## Mean nearest-neighbour distance, band gap and formation energy of selected crystals of space group P-3m1

The mean nearest-neighbour distance, band gap and formation energy of 6 crystals of space group P-3m1 were determined by WC calculations in GPAW and are presented below. Unlike the other columns, the mean atomic mass is determined by the formula alone and not by the calculations.

| crystal | mean nearest-neighbour distance (Å) | mean atomic mass (u) | band gap (eV) | formation energy (eV/atom) |
|---|---|---|---|---|
| Mg3P2 | 2.58 | 27.0 | 1.1 | -0.676 |
| Mg3As2 | 2.67 | 44.6 | 0.9 | -0.624 |
| Mg3Sb2 | 2.87 | 63.3 | 0.2 | -0.399 |
| Mg3Bi2 | 2.96 | 98.2 | 0.0 | -0.261 |
| CuAgSn2 | 2.68 | 102.2 | 0.0 | -0.040 |
| Ga3Pt2 | 2.53 | 119.9 | 0.0 | -0.621 |

Substitution down a single group, as in Mg3P2 1.1 eV, Mg3As2 0.9 eV, Mg3Sb2 0.2 eV, Mg3Bi2 0.0 eV, lowers the band gap at each step. The data indicate an inverse tendency: where the mean atomic mass is higher, the band gap is mostly smaller.